**Films with (11-20) faces: electron affinity, mean nearest-neighbour distance, surface energy and ionisation energy**

This table covers 15 films with (11-20) faces. For each crystal it gives electron affinity, mean nearest-neighbour distance, surface energy and ionisation energy. The values come from PBE calculations run in Quantum ESPRESSO 7.5.

```
crystal           crystal structure    film  electron affinity (eV)  mean nearest-neighbour distance (Å)  surface energy (J/m²)  ionisation energy (eV)
ScInN2(11-20)                  R-3m   9.9 Å                   3.846                                 2.17                    1.9                     4.3
ScInO3(11-20)                   R3c   5.5 Å                   4.520                                 2.04                    1.2                     6.5
ZnSnO3(11-20)                   R3c   8.0 Å                   6.005                                 1.99                    1.2                     6.9
YScO3(11-20)                   P3m1   3.5 Å                   1.905                                 2.02                    1.1                     5.0
LiNbO3(11-20)                   R3c   7.8 Å                   4.114                                 1.88                    1.0                     7.2
Mg2ZnCdO4(11-20)               P3m1   8.4 Å                   4.072                                 1.98                    0.9                     5.7
SrZn2N2(11-20)                P-3m1   3.6 Å                   2.670                                 2.06                    0.9                     3.2
La2SO2(11-20)                 P-3m1   4.1 Å                   1.800                                 2.35                    0.8                     4.6
PbSbAsO6(11-20)                P312  10.4 Å                   4.768                                 1.94                    0.7                     7.2
BaCuP(11-20)               P6_3/mmc   6.3 Å                   2.815                                 2.59                    0.7                     3.2
In5As2P3(11-20)                 R3m   8.6 Å                   4.071                                 2.59                    0.5                     5.1
BePdF6(11-20)                   R-3   7.2 Å                   9.253                                 1.73                    0.4                     9.3
MgCdTe2(11-20)                 P3m1   7.0 Å                   3.518                                 2.78                    0.2                     5.6
Zn4TeSe2S(11-20)               P3m1   4.1 Å                   3.182                                 2.38                    0.2                     5.9
B2PN(11-20)                     R3m   5.8 Å                   4.202                                 1.58                   -0.1                     5.4
```

In this table, the mean nearest-neighbour distance and the surface energy show no clear relation. The highest surface energy in the table is that of ScInN2(11-20), 1.9 J/m². The lowest is that of B2PN(11-20), -0.1 J/m².